## Point defects in crystals that contain tin: gap between filled and empty levels and change in volume per atom

Below you will find 6 point defects in crystals that contain tin. Their gap between filled and empty levels and change in volume per atom were computed with vdW-DF3-opt2 in Quantum ESPRESSO 7.5.

\begin{tabular}{lrrrr}
\hline
crystal & crystal structure & defect & gap between filled and empty levels (eV) & change in volume (\%) \\
\hline
Cd2Sn2Sb3P & C2 & 25\% Bi & 0.00 & 0.40 \\
HfPtSn2S8 & P3m1 & Se-doped, cell of 36 atoms & 0.60 & 0.63 \\
CdSnAs2 & I-42d & In-doped, cell of 32 atoms & 0.00 & 0.80 \\
CaSnO3 & R-3 & Pb-doped, cell of 40 atoms & 2.47 & 0.96 \\
SnO2 & rutile & 25\% Au & 0.00 & 1.02 \\
SnS2 & I4\_1/amd & Pb-doped, cell of 24 atoms & 0.29 & 1.40 \\
\hline
\end{tabular}

Sorting by change in volume per atom does not bring any clear order into gap between filled and empty levels for this set.